Calculated transverse speed of sound and maximum zone-centre phonon frequency without LO shift for crystals that contain lanthanum

Using SevenNet 0.13.0 and SevenNet-0, the transverse speed of sound and maximum zone-centre phonon frequency without LO shift were calculated for 9 crystals that contain lanthanum. The results are tabulated below.

| crystal | structure | transverse speed of sound (km/s) | max. phonon at Γ, no LO shift (cm⁻¹) |
|---|---|---|---|
| NaLaTi2O6 | P4/mmm | 4.1 | 724.5 |
| Li3LaSbP | P3m1 | 2.3 | 361.4 |
| NaLaTi2O6 | Fm-3m | 4.3 | 828.2 |
| LaAuSi | I4_1md | 1.6 | 284.1 |
| La3Fe4Os4B6 | Fmm2 | 2.3 | 603.7 |
| Li3LaSeC | P3m1 | 2.9 | 574.9 |
| LaSmCl6 | P-6 | 2.1 | 240.7 |
| LaAl2BiO6 | P4/mmm | 3.8 | 680.4 |
| La2LuYO6 | Pm | 2.3 | 519.7 |

Crystals with a higher maximum zone-centre phonon frequency without LO shift tend to have a higher transverse speed of sound as well, although the trend is not without exceptions. LaAuSi and LaSmCl6 run counter to this tendency. LaAuSi has the higher maximum zone-centre phonon frequency without LO shift of the two, 284.1 cm⁻¹ against 240.7 cm⁻¹, but a lower transverse speed of sound, 1.6 km/s against 2.1 km/s.